Effective electron mass, volume per atom and band gap of crystals that contain lithium

Calculation setup: LDA, code VASP. The table gives effective electron mass, volume per atom and band gap for 9 crystals that contain lithium. Mean atomic mass comes from the formula alone, not from the calculations.

```
crystal	electron mass (mₑ)	volume per atom (Å³)	band gap (eV)	mean atomic mass (u)
Li5AgCl6 (C2/m)	0.528	16.190	3.555	30
LiBeAs (P4/nmm)	0.308	13.712	0.923	30
Li2GeS3 (Cc)	0.986	19.141	2.454	30
Li2TeO3 (Cc)	0.907	11.729	2.621	32
NaLiTaVO6 (R3)	2.347	10.239	2.186	36
Li2InCl5 (I4/m)	0.872	20.541	2.548	38
Li2TaNbO6 (C2)	1.311	11.405	3.631	38
Na5Li3Te4 (P-43m)	0.217	27.122	2.390	54
LiY3Se2S3 (P-62m)	0.520	32.714	2.008	59
```

Effective electron mass ranges from 0.217 mₑ for Na5Li3Te4 to 2.347 mₑ for NaLiTaVO6. As volume per atom goes up, effective electron mass mostly goes down: entries with a larger volume per atom usually show a smaller effective electron mass. Li2InCl5 and LiBeAs do not fit the tendency. The volume per atom of Li2InCl5 is larger (20.541 Å³ against 13.712 Å³), while its effective electron mass is larger (0.872 mₑ against 0.308 mₑ). Splitting the table, the 3 crystals that contain oxygen average 1.522 mₑ in effective electron mass, against 0.572 mₑ for all others.